This brief covers 8 crystals of space group R3m. Their cohesive energies were calculated with Hartree-Fock, run in VASP 6.6.1. Each structure had first been relaxed with HSE06. Mean atomic masses are taken from the formulae, not from the calculations.

```
crystal   mean atomic mass (u)  cohesive energy (eV/atom)
AgCSN                     41.5                      2.461
ZnAlAsSe                  61.6                      2.040
AlCdAsS                   61.6                      2.070
AgTeCN                    65.4                      2.196
GaCdAsS                   72.3                      1.741
ZnAlSbSe                  73.3                      1.806
ZnInPTe                   84.7                      1.537
ZnInAsTe                  95.7                      1.442
```

Where the cohesive energy is higher, the mean atomic mass is mostly lower. Compare AgTeCN with ZnAlAsSe: the cohesive energy is 2.196 eV/atom against 2.040 eV/atom, so higher for AgTeCN, while the mean atomic mass of AgTeCN is higher, 65.4 u against 61.6 u. The 4 crystals that contain zinc have a mean cohesive energy of 1.706 eV/atom, against 2.117 eV/atom for the others. The cohesive energy of AgCSN is the highest in the table, at 2.461 eV/atom, and that of ZnInAsTe the lowest, at 1.442 eV/atom.